For 13 crystals of space group Cmcm, the band gaps were calculated with r2SCAN+rVV10 in VASP, and the results are collected below. The calculations use crystal structures that had already been relaxed with another method, rev-vdW-DF2. The mean atomic mass listed here follows from the formula and is not an outcome of the calculations.

```
crystal    mean atomic mass (u)  band gap (eV)
Ge2O3                        39          2.509
Sn2O3                        57          1.862
PbS                         120          1.379
Pb2O3                        92          1.077
Ge2SbS2I3                    89          0.960
Si2O3                        21          0.924
AlB2P3                       24          0.643
SnSe                         99          0.364
CoPbH3                       54          0.000
HgS                         116          0.000
HgSe                        140          0.000
Ti2TeSeC                     63          0.000
AlB2Sb3                      69          0.000
```

The series Si2O3 0.924 eV, Ge2O3 2.509 eV, Sn2O3 1.862 eV, Pb2O3 1.077 eV changes only one element, each time for the next one down the group, but the band gap goes up at some steps and down at others. In this table, the mean atomic mass and the band gap show no clear relation to each other. A mean band gap of 1.593 eV belongs to the 4 crystals that contain oxygen, and one of 0.372 eV to all the others.